## Effective electron mass and band gap of sheets that contain oxygen, calculated values

For 6 sheets that contain oxygen, the effective electron mass and band gap were computed with rev-vdW-DF2 in CP2K. The table shows them.

```
crystal           form  electron mass (mₑ)  band gap (eV)
ZrHfO4    single layer                1.43          4.512
CaZnH4O4  single layer                0.48          3.381
InBrO         2 layers                0.28          1.990
MgPbO2        4 layers                0.64          1.827
MoO3          2 layers                0.61          1.672
V2O5          2 layers                0.68          1.512
```

The effective electron mass ranges from 0.28 mₑ for InBrO to 1.43 mₑ for ZrHfO4. The effective electron mass does not follow the band gap in any clear way in this set.